# Sulfur-doped crystals: calculated change in volume per atom and distance to the site's neighbours

The following table summarizes calculated change in volume per atom and distance to the site's neighbours for 10 sulfur-doped crystals. The calculations employed SevenNet-0+D3(BJ) as implemented in SevenNet 0.13.0.

| crystal | crystal structure | defect | change in volume (%) | mean distance to neighbours (Å) |
|---|---|---|---|---|
| HfSe2 | CdI2 type | S-doped, cell of 27 atoms | -0.530 | 2.54 |
| InSe | R3m | S-doped, cell of 28 atoms | -0.951 | 2.54 |
| MoTeSe | P6_3mc | S-doped, cell of 24 atoms | -0.856 | 2.40 |
| MnBi2Te2Se2 | Cm | S-doped, cell of 28 atoms | -0.369 | 2.77 |
| CsMgCl3 | P6_3/mmc | S-doped, cell of 30 atoms | 0.685 | 2.51 |
| Bi6TeSe5 | P3m1 | S-doped, cell of 36 atoms | -0.357 | 2.76 |
| LaClO | P4/nmm | S-doped, cell of 24 atoms | -0.284 | 3.48 |
| BiSe | P-3m1 | S-doped, cell of 36 atoms | -0.502 | 2.77 |
| LiZnSb | half-Heusler | S-doped, cell of 24 atoms | -1.024 | 2.62 |
| Bi2TeSe | P3m1 | S-doped, cell of 36 atoms | -1.411 | 3.04 |

The change in volume per atom ranges from -1.411 % for S-doped Bi2TeSe to 0.685 % for S-doped CsMgCl3. The present results reveal no clear association between change in volume per atom and distance to the site's neighbours. Crystals that contain selenium, 7 in number, show a mean change in volume per atom of -0.711 %, whereas the others show a mean of -0.208 %.